### Table of band gap, volume per atom and density for crystals of two elements

For 10 crystals of two elements, we report the band gap, volume per atom and density as obtained from calculations with r2SCAN+D3(BJ)-ATM, run in the unnamed code.

| crystal | structure | band gap (eV) | volume per atom (Å³) | density (g/cm³) |
|---|---|---|---|---|
| MgH2 | rutile | 4.394 | 9.901 | 1.47 |
| TiO2 | P4_2/mnm | 2.226 | 10.346 | 4.27 |
| SnS2 | P4_2/nmc | 1.409 | 26.066 | 3.88 |
| NbCl4 | C2/m | 1.252 | 24.827 | 3.14 |
| HfSe2 | CdI2 type | 0.834 | 25.464 | 7.31 |
| Ta2Se5 | C2/c | 0.174 | 24.134 | 7.44 |
| V3Ge | Pm-3n | 0.000 | 13.148 | 7.12 |
| HgSe | rock salt | 0.000 | 23.300 | 9.96 |
| LiAg3 | Cu3Au type | 0.000 | 16.239 | 8.45 |
| Ta2S5 | Cmmm | 0.000 | 24.300 | 5.10 |

A higher density mostly goes together with a smaller band gap in this set, with some exceptions. One departure from this trend is Ta2Se5: its density of 7.44 g/cm³ is higher than that of Ta2S5 (5.10 g/cm³), yet its band gap, 0.174 eV, is larger than the 0.000 eV of Ta2S5.